The following table contains calculated band gaps for 9 crystals that contain tin. The calculations used PBE0@PBE as implemented in GPAW 26.7.0. Before these calculations, the structures had been relaxed with LDA. Values of the mean atomic mass were not calculated but follow from the composition stated in the formula.

```
crystal                    band gap (eV)  mean atomic mass (u)
Hf3SnO8 (P3m1)                      6.40                    65
ZrSnPb2O6 (R3m)                     5.11                    72
K2WSnF12 (Cmmm)                     5.44                    38
Li8SnO6 (P6_3cm)                    5.02                    18
HfSnO4 (Cmmm)                       5.11                    60
MgSn2O4 (Imma)                      2.17                    47
Cs2SnPbI6 (Pmc2_1)                  3.40                   135
Si3SnO8 (C2)                        6.29                    28
CaSnO3 (cubic perovskite)           4.65                    41
```

Of the crystals listed, Hf3SnO8 has the largest band gap (6.40 eV) and MgSn2O4 the smallest (2.17 eV). In this table the band gap and the mean atomic mass show no clear relation. ZrSnPb2O6 and Li8SnO6 differ little in band gap, 5.11 eV compared with 5.02 eV, but considerably in mean atomic mass, 72 u compared with 18 u.